**Table of elastic constant C44 and density for crystals with the spinel structure**

The table below lists the elastic constant C44 and density of 20 crystals with the spinel structure. All values were calculated with MACE-MPA-0 in MACE 0.3.16.

```
crystal	C44 (GPa)	density (g/cm³)
MgIr2O4	3	9.55
Hf2SiN4	159	9.06
FeNi2Te4	36	7.55
Co2CuTe4	30	7.41
PdRh2O4	23	7.35
Ni2CuTe4	26	7.17
Lu2HgS4	27	6.43
Zn2SnO4	71	6.21
ZnFe2Se4	36	6.11
MgRh2O4	48	6.01
Ga2CuO4	69	5.91
Lu2ZnS4	35	5.68
LiTi2Te4	15	5.24
TiNi2O4	75	5.08
MgCr2Se4	28	4.71
MgNi2O4	89	4.71
CaMn2Se4	17	4.39
MgCr2O4	75	4.20
Mg2ZrO4	66	4.08
CaY2Se4	16	4.03
```

- Of all entries, MgIr2O4 shows the highest density, at 9.55 g/cm³, while CaY2Se4 shows the lowest density, at 4.03 g/cm³.
- For these crystals, the elastic constant C44 and the density appear to vary independently of each other.
- Averaged over the 4 crystals that contain selenium, the density is 4.81 g/cm³. For the others, the mean is 6.35 g/cm³.